## Calculated band gap and volume per atom of crystals that contain lead

In the table below are the band gap and volume per atom of 7 crystals that contain lead. These values were not taken from elsewhere but calculated by us with r2SCAN in VASP 6.6.1.

```
crystal	band gap (eV)	volume per atom (Å³)
KPb2 (cubic Laves)	0.000	35.66
SnPbTeSe (Pm)	0.578	32.73
Pb2SeS (Pmm2)	0.716	28.34
CdPbP2 (P-4m2)	0.000	27.07
LiPb (Amm2)	0.000	23.59
Rb2GePbO4 (C2)	2.987	21.40
Si5Ge4PbC2 (Cm)	0.000	18.60
```

Of all the entries, KPb2 shows the largest volume per atom, namely 35.66 Å³, and Si5Ge4PbC2 the smallest, namely 18.60 Å³. The band gap and the volume per atom do not appear to be connected in any clear way for these crystals.